For 13 crystals that contain arsenic, the formation energy and mean nearest-neighbour distance were calculated with PBE+D3, using SIESTA 5.4.2. The results are gathered in the table below. The column with the mean atomic mass is not calculated. Its values follow from the formula of each crystal.

```
crystal              mean atomic mass (u)  formation energy (eV/atom)  mean nearest-neighbour distance (Å)
CaSbAsO6 (P312)                     36.97                     -1.7034                               1.9743
Na3AsS4 (P-42_1c)                   34.02                     -0.9292                               2.4788
Al2InAsP2 (I-4m2)                   50.94                     -0.4574                               2.4384
Al4SbAsP2 (Cm)                      45.82                     -0.4367                               2.4343
Al4SbAs2P (Pm)                      51.31                     -0.4234                               2.4665
GaAs (wurtzite)                     72.32                     -0.3653                               2.4830
AlGaInAs3 (Cm)                      72.72                     -0.3580                               2.5104
AlGa4As4N (I-4m2)                   61.96                     -0.2934                               2.3595
In7As2P5 (Imm2)                     79.18                     -0.2518                               2.5892
Ga4Sb2AsP (Pm)                      78.54                     -0.2512                               2.4902
Ga4In2Sb4AsP (P3m1)                 91.79                     -0.2002                               2.5918
In2AsP (Pca2_1)                     83.88                     -0.1614                               2.6016
Ge3Sn3As8 (R3)                      83.81                      0.1385                               2.5667
```

If we compare the mean atomic mass with the mean nearest-neighbour distance, we see a general tendency for a higher mean atomic mass to come with a larger mean nearest-neighbour distance. We should not read too much into this tendency. For AlGa4As4N the mean atomic mass is 61.96 u and for Na3AsS4 it is 34.02 u, so AlGa4As4N has the higher mean atomic mass. Its mean nearest-neighbour distance, however, is smaller, at 2.3595 Å against 2.4788 Å. Of all the crystals listed, In2AsP has the largest mean nearest-neighbour distance, at 2.6016 Å. The smallest mean nearest-neighbour distance belongs to CaSbAsO6, at 1.9743 Å.